Films that contain fluorine: electron affinity and band gap

For 20 films that contain fluorine, the electron affinity and band gap given here were calculated with PBE, using SIESTA 5.4.2.

| crystal | crystal structure | film | electron affinity (eV) | band gap (eV) |
|---|---|---|---|---|
| YF3(10-10) | P-3m1 | 6.8 Å | 1.5 | 7.16 |
| CaF2(111) | fluorite | 15.6 Å | 0.7 | 6.96 |
| Cs2SiF6(110) | Fm-3m | 9.4 Å | 0.8 | 6.81 |
| LiAlF4(110) | – | 9 Å, F at the surface | 3.0 | 6.50 |
| Li3Al3H2F10(110) | – | 9 Å, H at the surface | 2.1 | 5.57 |
| Li3Al3Cl2F10(110) | – | 9 Å, Cl at the surface | 2.7 | 5.24 |
| K2NaF3(110) | – | 11 Å, Na at the surface | 1.3 | 4.66 |
| Cs2ScInF6(110) | Fm-3m | 6.7 Å | 1.0 | 4.57 |
| YOF(0001) | R-3m | 12.5 Å | 1.5 | 4.55 |
| Li3Al3Br2F10(110) | – | 9 Å, Br at the surface | 2.6 | 4.55 |
| PbF2(111) | fluorite | 6.9 Å | 2.0 | 4.49 |
| LaH2F(11-20) | P6/mmm | 4.1 Å | 1.5 | 3.26 |
| CdF2(111) | fluorite | 19.0 Å | 5.0 | 3.00 |
| LaTaN2F2(110) | Cmc2_1 | 3.7 Å | 2.6 | 2.65 |
| HfNF(001) | P-1 | 5.3 Å | 2.6 | 2.27 |
| K2AgF3(110) | – | 11 Å, Ag at the surface | 4.0 | 2.08 |
| Cs2TlFeF6(110) | Fm-3m | 6.6 Å | 3.6 | 1.66 |
| Na3Ag2F5(010) | Immm | 7.3 Å | 3.3 | 1.57 |
| Al4N3F3(100) | C2 | 4.1 Å | 4.0 | 0.35 |
| NaFeF3(110) | Cmcm | 6.0 Å | 3.4 | 0.22 |

Crystals with a larger electron affinity mostly have a smaller band gap. LiAlF4(110) goes against this trend. Its electron affinity is larger than that of LaH2F(11-20), 3.0 eV against 1.5 eV. Yet its band gap is larger, 6.50 eV against 3.26 eV. At 5.0 eV, the electron affinity of CdF2(111) is the largest listed here. The smallest value, 0.7 eV, is that of CaF2(111).